### Effective hole mass, volume per atom and band gap for a set of crystals that contain arsenic

For 9 crystals that contain arsenic, the effective hole mass, volume per atom and band gap were calculated with PBE+D3(BJ) using CP2K 2026.2. The values are given below. Unlike the other columns, the mean atomic mass is taken from the formula rather than from the calculations.

```
crystal      structure  hole mass (mₑ)  volume per atom (Å³)  mean atomic mass (u)  band gap (eV)
Ca8SbAsP2I4        P-1           0.580                  30.2                    68          1.363
AlGa2As3          C222           0.126                  23.0                    65          0.834
Al3In2As4P          Cm           0.393                  24.4                    64          0.971
Al3GaSbAs3        Ima2           0.190                  24.4                    62          0.514
GaAlAs2            R3m           0.160                  22.9                    62          0.840
Al5Sb3AsP          R3m           0.217                  26.0                    61          0.362
Al4Sb2AsP           Cm           0.220                  25.2                    57          0.450
K4AsF             R-3m           1.357                  29.3                    42          0.421
As2O3            P-3m1           0.946                  11.7                    40          0.776
```

The smallest band gap is obtained for Al5Sb3AsP (0.362 eV) and the largest band gap for Ca8SbAsP2I4 (1.363 eV). On the whole, mean atomic mass increases along with band gap: where the band gap is larger, the mean atomic mass is usually higher too. An exception is found for As2O3 and Al5Sb3AsP: As2O3 has the larger band gap of the two (0.776 eV against 0.362 eV), yet its mean atomic mass is lower (40 u against 61 u).